# Mean nearest-neighbour distance and density of crystals that contain silicon

This table contains 9 crystals that contain silicon. Their mean nearest-neighbour distance and density were computed with MACE-MPA-0 in MACE. The column of mean atomic mass is taken from the formulae and does not depend on the calculations.

```
crystal            mean nearest-neighbour distance (Å)  mean atomic mass (u)  density (g/cm³)
LuPt2Si2 (I4/mmm)                               2.5185                 124.3             12.3
ZrHf2SiO8 (R3m)                                 2.0587                  50.4              8.1
TmCo2Si2 (I4/mmm)                               2.4129                  68.6              7.9
ZnFe6Si (P2/m)                                  2.4651                  53.6              7.5
Mg2HfSiO6 (R3)                                  1.8959                  35.1              5.7
Ce2Al2SiGe (Imm2)                               2.6944                  72.5              5.5
SnGeSiC (Pmm2)                                  2.1061                  57.9              5.3
ZrTi2VSi8 (Pmm2)                                2.5027                  38.5              4.4
SiGe2CN4O2 (P1)                                 1.5912                  27.3              3.9
```

Among the crystals listed, Ce2Al2SiGe has the largest mean nearest-neighbour distance, at 2.6944 Å, and SiGe2CN4O2 the smallest, at 1.5912 Å. In most cases, the mean nearest-neighbour distance is larger where the mean atomic mass is higher. One departure is seen for SnGeSiC, whose mean atomic mass of 57.9 u is higher than the 38.5 u of ZrTi2VSi8, while its mean nearest-neighbour distance of 2.1061 Å is smaller than the 2.5027 Å of ZrTi2VSi8.